# Band gaps calculated for crystals of space group R32

For 12 crystals of space group R32, the band gaps were obtained from LDA calculations carried out in FLEUR, and the results are compiled below. Prior to these calculations, all structures were relaxed with PBEsol. The values of the mean atomic mass are derived from the composition alone and are not results of the calculations.

| crystal | band gap (eV) | mean atomic mass (u) |
|---|---|---|
| Zr3Mo3Si2 | 0.000 | 77.2 |
| Co5Pd | 0.000 | 66.8 |
| Y2SnPbO6 | 1.083 | 60.0 |
| Y2ZrPbO6 | 1.921 | 57.2 |
| BaZr3O6 | 0.000 | 50.7 |
| LaAl2BiO6 | 2.687 | 49.8 |
| BaHfAl2O6 | 3.144 | 46.6 |
| GaInO3 | 1.585 | 46.5 |
| LaYAl2O6 | 4.488 | 37.8 |
| MgGeO3 | 2.955 | 29.0 |
| AlGaO3 | 4.035 | 28.9 |
| ScAlO3 | 4.324 | 24.0 |

As a general tendency, crystals whose mean atomic mass is higher have a smaller band gap. One counterexample is found in Y2SnPbO6, whose mean atomic mass is higher than that of BaZr3O6 (60.0 u against 50.7 u) while its band gap is larger (1.083 eV against 0.000 eV). BaZr3O6 and LaAl2BiO6 have nearly the same mean atomic mass (50.7 u and 49.8 u) but clearly different band gaps (0.000 eV and 2.687 eV). A mean band gap of 3.736 eV is found for the 5 crystals that contain aluminium, and of 1.078 eV for the others.